**Computed minimum direct gap and formation energy for crystals of two elements**

The table below lists the minimum direct gap and formation energy of 7 crystals of two elements, as calculated with r2SCAN-L in VASP. It should be stated that the mean atomic mass follows from the formula alone and is not a calculated quantity.

\begin{tabular}{lrrrr}
\hline
crystal & structure & minimum direct gap (eV) & formation energy (eV/atom) & mean atomic mass (u) \\
\hline
MgS & wurtzite & 4.0 & -1.606 & 28.18 \\
AlP & zinc blende & 3.7 & -0.744 & 28.98 \\
AlP & P4\_2/mnm & 2.1 & -0.672 & 28.98 \\
Ga4C3 & R-3m & 1.2 & 0.426 & 44.99 \\
GeS2 & P4\_12\_12 & 2.3 & -0.338 & 45.58 \\
GeSe2 & P4\_12\_12 & 1.6 & -0.222 & 76.86 \\
GeTe2 & P4\_12\_12 & 1.0 & 0.008 & 109.28 \\
\hline
\end{tabular}

Crystals with a larger minimum direct gap tend to have a lower formation energy, although the relation is not strict. The comparison of Ga4C3 with GeTe2 runs against this tendency. Although the minimum direct gap of Ga4C3 is larger, at 1.2 eV compared with 1.0 eV, its formation energy of 0.426 eV/atom is higher than the 0.008 eV/atom of GeTe2. In the series GeS2 -0.338 eV/atom, GeSe2 -0.222 eV/atom, GeTe2 0.008 eV/atom, only one element changes, moving down a single group of the periodic table, and the formation energy rises at each step. Of the crystals in the table, Ga4C3 has the highest formation energy, at 0.426 eV/atom, and MgS the lowest, at -1.606 eV/atom.